### Calculated maximum zone-centre phonon frequency without LO shift, band gap, minimum optical phonon frequency and lattice parameter a for crystals of space group P3m1 that contain sulfur

The following data cover 10 crystals of space group P3m1 that contain sulfur. For each, the table gives the maximum zone-centre phonon frequency without LO shift, band gap, minimum optical phonon frequency and lattice parameter a, calculated with PBE in the unnamed plane-wave code.

```
crystal	max. phonon at Γ, no LO shift (cm⁻¹)	band gap (eV)	min. optical phonon at Γ (cm⁻¹)	a (Å)
Hg3SeS2	259	0.00	16.6	4.297
Cd4Hg2TeS5	274	0.00	15.6	4.279
MgS	408	3.37	35.6	4.034
CdPbS2	264	1.26	23.6	4.253
Cd3Hg3Se5S	237	0.00	17.2	4.373
GaCuS2	362	0.00	61.0	3.800
MgZn3Se2S2	363	1.45	44.3	3.989
Mg3Cd3Se5S	348	1.13	25.0	4.290
CdHgSeS	232	0.00	29.6	4.307
ZnCuS2	317	0.00	50.8	3.763
```

The largest lattice parameter a in the table belongs to Cd3Hg3Se5S (4.373 Å). The smallest lattice parameter a belongs to ZnCuS2 (3.763 Å). The lattice parameter a and the maximum zone-centre phonon frequency without LO shift tend to run in opposite directions here. Where the lattice parameter a is larger, the maximum zone-centre phonon frequency without LO shift is mostly lower.

Compare MgS with ZnCuS2: the lattice parameter a of MgS is larger (4.034 Å against 3.763 Å), while its maximum zone-centre phonon frequency without LO shift is higher (408 cm⁻¹ against 317 cm⁻¹). This runs against the tendency. The lattice parameter a hardly differs between Hg3SeS2 and Mg3Cd3Se5S, at 4.297 Å and 4.290 Å. Their maximum zone-centre phonon frequencies without LO shift, 259 cm⁻¹ and 348 cm⁻¹, differ clearly. For the 5 crystals that contain cadmium, the mean lattice parameter a comes to 4.300 Å. The remaining crystals give a mean of 3.977 Å.